## Calculated change in volume per atom, distance to the site's neighbours and maximum gap near the Fermi level of point defects in crystals that contain bromine

The table lists the change in volume per atom, distance to the site's neighbours and maximum gap near the Fermi level of 14 point defects in crystals that contain bromine. All values were calculated with PBE in VASP 6.6.1.

```
crystal      crystal structure                                              defect  change in volume (%)  mean distance to neighbours (Å)  max. gap near the Fermi level (eV)
Li4Br3Cl                 Pm-3m                           O-doped, cell of 32 atoms                  −4.3                           1.9731                                5.11
K4Br3Cl                  Pm-3m                          Se-doped, cell of 32 atoms                   0.5                           3.3576                                3.20
CuBr               zinc blende                           I-doped, cell of 32 atoms                   1.2                           2.5744                                0.48
Mg2PBr                      Cm   11.1% Se, −3% biaxial strain in the (11-20) plane                   0.7                           2.5976                                0.36
K6BrCl5                   P2/m                          Rb-doped, cell of 24 atoms                   1.3                           3.3048                                4.66
Na4BrCl3                  Immm  16.7% Se, −0.75% biaxial strain in the (100) plane                   1.8                           2.9586                                3.20
Cu6As2P3Br3                 R3                          Pb-doped, cell of 28 atoms                   3.0                           2.9723                                0.51
Cs2SnI3Br3                Fmm2                                             16.7% S                  −2.0                           2.4106                                1.98
Li3BrCl2                  P3m1                                            12.5% Se                  −0.1                           2.5664                                3.81
NaAgBrCl                   R3m                                            14.3% Pb                   5.2                           2.9918                                2.39
Li4H3BrO3               P2_1/m                                            6.25% Co                   0.0                           2.1456                                2.34
RbBr                      Immm     6.25% Sr, +3% biaxial strain in the (110) plane                   0.2                           3.1527                                3.90
Cs3Sb2Br9                P-3m1                                            16.7% Mg                  −2.4                           2.7507                                2.20
Li2BrCl                 P4/mmm                          Ca-doped, cell of 32 atoms                   8.0                           2.8176                                5.01
```

The largest maximum gap near the Fermi level belongs to O-doped Li4Br3Cl. The smallest maximum gap near the Fermi level belongs to Mg2PBr with 11.1% Se. Sorting these crystals by maximum gap near the Fermi level gives no clear pattern in the distance to the site's neighbours. 7 crystals in the table contain chlorine. Their mean maximum gap near the Fermi level is 3.91 eV. The mean for the other crystals is 1.68 eV. O-doped Li4Br3Cl and Ca-doped Li2BrCl have nearly the same maximum gap near the Fermi level, 5.11 eV and 5.01 eV. Their distance to the site's neighbours differs clearly, with 1.9731 Å against 2.8176 Å.